# Maximum shift of a host atom and defect formation energy in germanium interstitials

The maximum shift of a host atom and defect formation energy of 10 germanium interstitials follow. They were calculated with VASP, using PBEsol.

```
crystal	crystal structure	defect	max. shift of a host atom (Å)	defect formation energy (eV)
SnGeSiC	R3m	Ge interstitial, cell of 29 atoms	0.8	3.7
SiGe3	R-3m	Ge interstitial, cell of 33 atoms	1.5	2.8
Ge3SnTe4	Cm	Ge interstitial, cell of 25 atoms	0.5	2.0
Ge2SiN4	Cc	Ge interstitial, cell of 29 atoms	1.1	7.8
Si2GeSn	Pmm2	Ge interstitial, cell of 33 atoms	0.2	2.6
Ge2BiSb3Te8	Pm	Ge interstitial, cell of 29 atoms	0.5	1.1
Ge3Sn3N8	R3	Ge interstitial, cell of 29 atoms	1.2	2.8
MgGeN2	P3m1	Ge interstitial, +1.6% biaxial strain in the (0001) plane, cell of 37 atoms	1.4	4.5
Si2GeN4	P2_1/m	Ge interstitial, cell of 29 atoms	0.2	5.1
Ge	diamond	Ge interstitial, cell of 33 atoms	0.2	3.3
```

No consistent relation between the maximum shift of a host atom and the defect formation energy appears in this set. Split the table. The 4 crystals that contain nitrogen average 5.0 eV in defect formation energy. The others average 2.6 eV. The defect formation energy is highest for the Ge interstitial in Ge2SiN4, 7.8 eV, and lowest for the Ge interstitial in Ge2BiSb3Te8, 1.1 eV. Defect energies here are for neutral defects. Atoms are exchanged with the pure elements.